Below are 19 crystals that contain iodine. The columns give their formation energy, band gap and mean nearest-neighbour distance. These values come from PBEsol calculations in Quantum ESPRESSO. Whether each of these crystals can be made remains open. Such calculations do not answer it. Some exist only on paper.

| crystal | structure | formation energy (eV/atom) | band gap (eV) | mean nearest-neighbour distance (Å) |
|---|---|---|---|---|
| Cs4I3Br | Im-3m | -1.7525 | 3.886 | 3.8519 |
| CsNa3I4 | Pm-3m | -1.3866 | 2.915 | 3.4501 |
| SrIF | P6_3/mmc | -2.9215 | 3.589 | 2.7744 |
| K3NaI4 | Pm-3m | -1.5574 | 3.510 | 3.4330 |
| La3C2I | P-3m1 | -0.5019 | 0.000 | 2.7514 |
| K5ICl4 | R-3m | -1.9159 | 3.530 | 3.1609 |
| LiScI2N2 | P2_1/c | -0.8746 | 0.000 | 2.1131 |
| Mg2MoIN2 | P-6m2 | -0.4170 | 0.000 | 2.3172 |
| Li4PbSe2I2 | P4/mmm | -1.0216 | 0.789 | 2.6588 |
| BaSrI2F2 | R-3m | -2.6856 | 2.207 | 2.9420 |
| Rb2SnI6 | Fm-3m | -1.0715 | 0.000 | 3.1286 |
| KIO3 | P2_1/m | -1.0353 | 3.017 | 2.0225 |
| Sb2PIO | P4/nmm | -0.5180 | 0.000 | 2.5823 |
| InCuI4 | R-3m | -0.2587 | 0.000 | 2.8844 |
| AgAu3Hg4Te4I4 | Pm | -0.1622 | 0.446 | 2.7189 |
| Y3C2I | P-3m1 | -0.7459 | 0.198 | 2.5823 |
| Cs2BaSnI6 | P4/m | -1.4788 | 1.506 | 3.3108 |
| Cs2ZrI3Cl3 | R3m | -1.7666 | 2.019 | 2.8973 |
| Cs2SiI3Cl3 | R3m | -1.3385 | 1.060 | 2.7121 |

Cs4I3Br and Cs2ZrI3Cl3 have nearly the same formation energy, -1.7525 eV/atom and -1.7666 eV/atom. Their band gap differs clearly, 3.886 eV against 2.019 eV. The band gap mostly falls as the formation energy grows. A few crystals may break this pattern. Compare AgAu3Hg4Te4I4 with LiScI2N2. The formation energy is higher for AgAu3Hg4Te4I4, at -0.1622 eV/atom against -0.8746 eV/atom. The band gap of AgAu3Hg4Te4I4, 0.446 eV, is nevertheless larger than that of LiScI2N2, 0.000 eV. The mean band gap is 3.352 eV for the 3 crystals that contain potassium. It is 1.163 eV for the others.